### Crystals that contain zinc: band gap and maximum zone-centre phonon frequency without LO shift

The table lists the band gap and maximum zone-centre phonon frequency without LO shift of 8 crystals that contain zinc. All values were calculated with PBEsol+D3(BJ) in SIESTA 5.4.2.

| crystal | band gap (eV) | max. phonon at Γ, no LO shift (cm⁻¹) |
|---|---|---|
| BaZnC2O6 (R-3m) | 3.0 | 1433.69 |
| ZnAlAsSe (R3m) | 1.7 | 385.01 |
| Zn4CdSe3S2 (I-4m2) | 1.4 | 320.70 |
| ZnSnO3 (R32) | 1.0 | 642.64 |
| Zn2BrCl3 (P-6m2) | 0.7 | 297.14 |
| ZnCdAsI (P3m1) | 0.4 | 262.81 |
| Zn2HgTe2Se (P3m1) | 0.0 | 238.84 |
| Zn3HgTe2Se2 (P3m1) | 0.0 | 234.80 |

Sorting by maximum zone-centre phonon frequency without LO shift roughly sorts by band gap too. Crystals with a higher maximum zone-centre phonon frequency without LO shift mostly have a larger band gap. Compare ZnSnO3 and ZnAlAsSe. ZnSnO3 has the higher maximum zone-centre phonon frequency without LO shift, 642.64 cm⁻¹ against 385.01 cm⁻¹. But its band gap is smaller, 1.0 eV against 1.7 eV.